The table lists the density of states near the Fermi level and work function of 10 films with (001) faces, calculated with PBE in Quantum ESPRESSO. Before the calculations, the structures were relaxed using PBEsol.

```
crystal,crystal structure,film,DOS within 0.2 eV of the Fermi level (states/eV per atom),work function (eV)
YBi(001),rock salt,18.7 Å,0.1,4.038
Ag(001),fcc,12.2 Å,0.3,4.253
Cu(001),fcc,5.3 Å,0.3,4.647
MoB(001),Cmcm,9.2 Å,0.6,4.330
TiB(001),Pnma,9.1 Å,0.7,3.679
NiS(001),rock salt,14.0 Å,0.8,5.182
Ta(001),bcc,9.8 Å,0.8,3.797
KVSe2(001),C2/c,10.4 Å,0.8,3.835
Hf2Ag(001),I4/mmm,17.7 Å,1.1,3.839
Co2P(001),Pnma,13.1 Å,1.2,4.856
```

The data show no evident relation between the work function and the density of states near the Fermi level.